**Comparing elastic constant C12 and Poisson's ratio across crystals that contain tin**

Here we have calculated the elastic constant C12 and Poisson's ratio for 14 crystals that contain tin, using PET-MAD-S 1.6 as the method and UPET 0.3.1 as the program, and collected the results in a table.

| crystal | structure | C12 (GPa) | Poisson's ratio |
|---|---|---|---|
| AuSn3 | Cu3Au type | 55.97 | 0.4203 |
| Zn2Sn | antifluorite | 55.47 | 0.4165 |
| Ag2AuSn | P-3m1 | 73.28 | 0.3990 |
| InCuAuSn | P3m1 | 79.69 | 0.3940 |
| LiAg2Sn | Heusler | 59.34 | 0.3435 |
| GeSn | zinc blende | 40.26 | 0.3176 |
| CdSnP2 | I-42d | 50.87 | 0.3137 |
| RuSn2 | I4/mcm | 68.93 | 0.2970 |
| Cs2GeSnBr6 | P4/mmm | 9.62 | 0.2797 |
| SnPb4Te5 | I4/mmm | 45.10 | 0.2768 |
| GeSn2S3 | P-3m1 | 29.65 | 0.2613 |
| Si12Ge3Sn | R3m | 47.83 | 0.2464 |
| KSnP | P6_3mc | 18.08 | 0.2348 |
| Sc3SnC | Pm-3m | 38.34 | 0.1863 |

If we sort the table by Poisson's ratio, AuSn3 comes out on top with 0.4203, and Sc3SnC sits at the bottom with 0.1863. The elastic constant C12 and the Poisson's ratio generally go up together here: where the elastic constant C12 is higher, the Poisson's ratio is usually higher too. We should not expect the rule to hold for every pair. For InCuAuSn and AuSn3, the elastic constant C12 values are 79.69 GPa and 55.97 GPa, so InCuAuSn has the higher one, but the Poisson's ratio values are 0.3940 and 0.4203, and the Poisson's ratio of InCuAuSn is lower. Averaged over the 3 crystals that contain gold, the Poisson's ratio is 0.4044. For all the other crystals, the average is 0.2885.